**Results for point defects in crystals that contain magnesium: substitution energy and maximum atomic spin moment**

The table below lists the substitution energy and maximum atomic spin moment of 7 point defects in crystals that contain magnesium, calculated with r2SCAN in VASP.

| crystal | crystal structure | defect | substitution energy (eV) | max. spin moment of an atom (μB) |
|---|---|---|---|---|
| Mg2AlIN2 | I-4m2 | Li-doped, cell of 30 atoms | 2.235 | 0.1 |
| MgGa2O4 | Imma | Zn-doped, cell of 56 atoms | 3.386 | 0.1 |
| MgCu2SiSe4 | Pmn2_1 | Sb-doped, cell of 32 atoms | 2.066 | 0.2 |
| Mg3N2 | P6_3/mmc | C-doped, cell of 70 atoms | 4.671 | 0.4 |
| CaMgF4 | P4/mmm | Ag-doped, cell of 24 atoms | 9.374 | 0.6 |
| MgO | rock salt | Cu-doped, cell of 32 atoms | 5.231 | 0.6 |
| Mg2AlAgTe4 | I-42m | Ti-doped, cell of 40 atoms | 0.227 | 0.9 |

No clear trend links the maximum atomic spin moment to the substitution energy across this set.